I have now computed effective electron mass and density for 8 crystals that contain rubidium with r2SCAN, running VASP, and the results are collected in the following table.

| crystal | structure | electron mass (mₑ) | density (g/cm³) |
|---|---|---|---|
| RbAu3S2 | C2/m | 0.37 | 7.292 |
| RbZnF3 | cubic perovskite | 0.44 | 4.971 |
| RbCuO | I4/mmm | 0.52 | 4.175 |
| Rb6Br5Cl | C2/m | 0.34 | 3.811 |
| CsRbGe2Br6 | Pm | 0.63 | 3.729 |
| CsRbAgSbCl6 | F-43m | 0.36 | 3.629 |
| Rb2CuSbCl6 | Fm-3m | 0.37 | 3.479 |
| RbBr | rock salt | 0.39 | 3.306 |

I see no clear relation between effective electron mass and density in this table. The mean effective electron mass differs between the two groups, at 0.36 mₑ for the 3 crystals that contain chlorine and 0.47 mₑ for all others.